# Crystals of three elements: maximum atomic spin moments

The table below lists the maximum atomic spin moments of 8 crystals of three elements, calculated with r2SCAN in VASP. The crystal structures were relaxed with PBE+U before these calculations. The mean atomic mass in the table is not a calculated result. It follows directly from the formula.

| crystal | structure | mean atomic mass (u) | max. spin moment of an atom (μB) |
|---|---|---|---|
| LiV2O5 | Pmn2_1 | 24 | 0.9 |
| Ti4Cr2O11 | C2/m | 28 | 3.0 |
| V3InO8 | Pnnm | 33 | 1.8 |
| ZnFe11O16 | P-4m2 | 33 | 4.1 |
| Ni2OF2 | P4_2/nmc | 34 | 1.7 |
| Ba2Mn2O5 | Ima2 | 52 | 3.9 |
| Mn2Ag6O7 | P2/c | 58 | 3.1 |
| NiBi2O4 | P4_2/mbc | 77 | 1.7 |

Sorting the crystals by maximum atomic spin moment does not bring any clear order into the mean atomic mass.